# Computed distance to the site's neighbours and change in volume per atom of point defects in crystals that contain silver

For 14 point defects in crystals that contain silver we calculated the distance to the site's neighbours and change in volume per atom with r2SCAN in VASP 6.6.1, and the results are gathered in the table below.

| crystal | crystal structure | defect | mean distance to neighbours (Å) | change in volume (%) |
|---|---|---|---|---|
| InAgS2 | I-42d | Pt-doped, cell of 32 atoms | 2.402 | -1.09 |
| Ag5Pb2O6 | P-31m | N-doped, cell of 26 atoms | 2.164 | -0.92 |
| AgInTe2 | P-4m2 | Si-doped, cell of 32 atoms | 2.602 | -0.91 |
| Mg2Cd3Ag3 | P-6m2 | Ga-doped, cell of 24 atoms | 2.961 | -0.81 |
| CdAg | CsCl type | 12.5% Li | 2.876 | -0.80 |
| CsAgF3 | I4/mcm | Ba-doped, cell of 30 atoms | 2.956 | -0.44 |
| In2Cu3Ag3 | Pmm2 | 25% Cd | 2.837 | -0.44 |
| AlAg | Pm | Zn-doped, cell of 32 atoms | 2.831 | -0.32 |
| Ag3AsS3 | R3c | 25% Si | 2.150 | 0.07 |
| Cs2InAgBr6 | Fm-3m | 8.33% Se | 2.664 | 0.13 |
| CuAg | R-3m | Zn-doped, cell of 32 atoms | 2.772 | 0.43 |
| MgAg | CsCl type | In-doped, cell of 32 atoms | 2.901 | 0.54 |
| Cu3Ag | C2/m | 5.56% Pd | 2.665 | 1.34 |
| AlAgSiO4 | I-4 | Ge-doped, cell of 35 atoms | 1.765 | 1.96 |

The distance to the site's neighbours does not follow the change in volume per atom in any recognisable pattern across this set.